Table of films that contain gallium with surface energy and mean nearest-neighbour distance

Below are 13 films that contain gallium with their surface energy and mean nearest-neighbour distance. All values are calculated: PBEsol, run in VASP 6.6.1.

```
crystal,crystal structure,film,surface energy (J/m²),mean nearest-neighbour distance (Å)
GaIn2Sb2As(010),Imm2,11.4 Å,0.36,2.75
GaSbP6(11-20),R3m,14.5 Å,0.43,2.30
AlGaAsN(11-20),P3m1,5.3 Å,0.46,2.02
Al2Ga3Sb4P(100),Imm2,4.2 Å,0.53,2.53
GaIn4As3P2(11-20),R3m,8.4 Å,0.53,2.52
Ga3SbAsP(010),Imm2,4.1 Å,0.54,2.39
Ga2In3As2P3(010),Imm2,4.1 Å,0.55,2.42
GaIn2As3(100),Imm2,8.4 Å,0.56,2.51
AlGaIn3P5(11-20),R3m,4.0 Å,0.60,2.37
Al3Ga2Sb2As3(11-20),R3m,8.3 Å,0.60,2.51
Ga3SbP2(11-20),P3m1,8.0 Å,0.60,2.39
AlGa5P6(010),Cm,5.8 Å,0.92,2.34
Li2GaIr(110),F-43m,8.4 Å,1.23,2.50
```

There is no obvious link between the mean nearest-neighbour distance and the surface energy in these data. The surface energy is highest for Li2GaIr(110), with 1.23 J/m², and lowest for GaIn2Sb2As(010), with 0.36 J/m². Mean surface energy: 0.51 J/m² for the 7 crystals that contain arsenic, 0.72 J/m² for the rest. For GaIn2As3(100) and Li2GaIr(110) the mean nearest-neighbour distance is almost equal (2.51 Å, 2.50 Å). Their surface energies differ clearly, 0.56 J/m² and 1.23 J/m².